Results for crystals of space group R-3m that contain sulfur: volume per atom and elastic constant C11

Listed here are the volume per atom and elastic constant C11 of 16 crystals of space group R-3m that contain sulfur. Each value was computed with PET-MAD-S 1.6 in UPET.

```
crystal   volume per atom (Å³)  C11 (GPa)
Al2CS                   11.932     338.92
Ga2CS                   13.063     286.18
MoSn3S8                 23.616      68.94
KYS2                    25.915      98.08
PtPb3S8                 25.242      61.71
CdPbS2                  23.268      96.94
HgPb3S4                 25.284      34.95
Cd2SeS                  21.524     115.38
Cd5TeS4                 21.593     110.53
Ge2SeS                  21.152     102.94
RbYS2                   27.438      91.55
CdPb3S4                 24.975      84.20
Pb5Te2S3                29.937      79.57
Pb2SeS                  28.129      83.78
In2CS                   16.809     195.61
Tl2CS                   19.280     126.16
```

At 29.937 Å³, the volume per atom of Pb5Te2S3 is the largest here. The volume per atom of Al2CS, 11.932 Å³, is the smallest. Crystals with a higher elastic constant C11 mostly have a smaller volume per atom. One exception is KYS2 against MoSn3S8. KYS2 has the higher elastic constant C11 (98.08 GPa against 68.94 GPa), but its volume per atom is larger: 25.915 Å³ against 23.616 Å³. The volume per atom climbs steadily in the series Al2CS 11.932 Å³, Ga2CS 13.063 Å³, In2CS 16.809 Å³, Tl2CS 19.280 Å³, in which one element moves down its group. The mean volume per atom is 15.271 Å³ for the 4 crystals that contain carbon and 24.839 Å³ for the rest.